Films with (110) faces: electron affinity, ionisation energy and band gap

Calculations with WC in SIESTA 5.4.2 give the electron affinity, ionisation energy and band gap of the 8 films with (110) faces shown in the table. Structural relaxation was carried out separately, with PBEsol, prior to these calculations.

```json
[
  {"crystal": "SiGeO4(110)", "crystal structure": "C222_1", "film": "10.0 Å", "electron affinity (eV)": 4.52, "ionisation energy (eV)": 8.07, "band gap (eV)": 3.552},
  {"crystal": "GaN(110)", "crystal structure": "zinc blende", "film": "4.9 Å", "electron affinity (eV)": 4.19, "ionisation energy (eV)": 5.53, "band gap (eV)": 1.349},
  {"crystal": "In2AsN(110)", "crystal structure": "–", "film": "9 Å, N at the surface", "electron affinity (eV)": 4.58, "ionisation energy (eV)": 4.79, "band gap (eV)": 0.208},
  {"crystal": "SnC(110)", "crystal structure": "zinc blende", "film": "8.9 Å, H-capped", "electron affinity (eV)": 2.70, "ionisation energy (eV)": 4.45, "band gap (eV)": 1.746},
  {"crystal": "Ge3Sn(110)", "crystal structure": "C2/m", "film": "11.9 Å, H-capped", "electron affinity (eV)": 3.86, "ionisation energy (eV)": 4.33, "band gap (eV)": 0.473},
  {"crystal": "TiPdSi(110)", "crystal structure": "half-Heusler", "film": "10.3 Å", "electron affinity (eV)": 3.74, "ionisation energy (eV)": 3.91, "band gap (eV)": 0.165},
  {"crystal": "LaTaN2O(110)", "crystal structure": "Fmmm", "film": "5.6 Å", "electron affinity (eV)": 1.88, "ionisation energy (eV)": 3.89, "band gap (eV)": 2.010},
  {"crystal": "ScPdSb(110)", "crystal structure": "half-Heusler", "film": "8.9 Å", "electron affinity (eV)": 3.54, "ionisation energy (eV)": 3.69, "band gap (eV)": 0.145}
]
```

- A larger electron affinity mostly goes with a higher ionisation energy in this table.
- Compare TiPdSi(110) and SnC(110): the electron affinity is 3.74 eV for TiPdSi(110) and 2.70 eV for SnC(110), so TiPdSi(110) has the larger electron affinity. Its ionisation energy, however, is lower: 3.91 eV against 4.45 eV.
- Of all entries, In2AsN(110) has the largest electron affinity (4.58 eV) and LaTaN2O(110) the smallest (1.88 eV).